Given: the net spin moment per atom and density of states near the Fermi level of 9 crystals of space group Cmmm, as calculated with r2SCAN in VASP 6.6.1. All crystal structures had first been relaxed with PBEsol.

| crystal | net moment per atom (μB) | DOS within 0.2 eV of the Fermi level (states/eV per atom) |
|---|---|---|
| TiMnGa2 | 0.7 | 0.55 |
| NbCrS4 | 0.5 | 0.34 |
| AlFe2B2 | 0.6 | 0.17 |
| MnAu5 | 0.7 | 0.33 |
| MnNi2Pd2Pt3 | 0.8 | 1.12 |
| Fe2Ni2PdPt3 | 1.3 | 0.60 |
| NbCrO4 | 0.5 | 0.05 |
| Fe7Co | 2.5 | 0.55 |
| Fe2CoPt | 2.0 | 0.85 |

Of these, MnNi2Pd2Pt3 has the highest density of states near the Fermi level (1.12 states/eV per atom) and NbCrO4 the lowest density of states near the Fermi level (0.05 states/eV per atom). Where the net spin moment per atom is larger, the density of states near the Fermi level tends to be higher as well. Compare Fe7Co and MnNi2Pd2Pt3: Fe7Co has the larger net spin moment per atom (2.5 μB, 0.8 μB), but the lower density of states near the Fermi level (0.55 states/eV per atom, 1.12 states/eV per atom). The mean density of states near the Fermi level is 0.86 states/eV per atom among the 3 crystals that contain platinum and 0.33 states/eV per atom among the rest.